For 17 crystals that contain vanadium we calculated the density of states near the Fermi level and volume per atom with PBEsol in SIESTA 5.4.2, and the table collects those values. Unlike the other values, the mean atomic mass doesn't come from a calculation. The formula fixes it.

| crystal | DOS within 0.2 eV of the Fermi level (states/eV per atom) | mean atomic mass (u) | volume per atom (Å³) |
|---|---|---|---|
| V3Ag (Cu3Au type) | 1.635 | 65.17 | 14.05 |
| VPtSi (half-Heusler) | 0.803 | 91.37 | 16.05 |
| V2TeSe (P-6m2) | 0.834 | 77.11 | 19.50 |
| Ta2Nb2VN5 (C2/m) | 0.464 | 66.87 | 10.23 |
| VWCN (P2/m) | 0.322 | 65.20 | 9.40 |
| TiVO4 (Cmmm) | 0.463 | 27.13 | 10.04 |
| V2O5 (I4/mmm) | 0.299 | 25.98 | 15.14 |
| V2C (CdI2 type) | 0.507 | 37.96 | 10.63 |
| Ca3VAs2C (P-6m2) | 0.559 | 47.58 | 21.69 |
| ZrV2 (cubic Laves) | 1.901 | 64.37 | 16.05 |
| NbV2C (Cmcm) | 0.517 | 51.70 | 11.68 |
| VW2MoC4 (Pmm2) | 0.408 | 70.33 | 10.01 |
| VMn4Cr2W (R-3m) | 1.306 | 69.82 | 11.61 |
| Ta3VWC5 (Imm2) | 0.443 | 83.77 | 10.47 |
| VN (P-62m) | 0.277 | 32.47 | 9.13 |
| VInSnC (P3m1) | 0.631 | 74.12 | 19.43 |
| VCrP2 (Imm2) | 0.596 | 41.22 | 12.48 |

Now compare density of states near the Fermi level with volume per atom: crystals with a higher density of states near the Fermi level mostly have a larger volume per atom too. Not every crystal fits, though. V3Ag has a density of states near the Fermi level of 1.635 states/eV per atom against 0.559 states/eV per atom for Ca3VAs2C, but its volume per atom, at 14.05 Å³, is smaller than the 21.69 Å³ of Ca3VAs2C.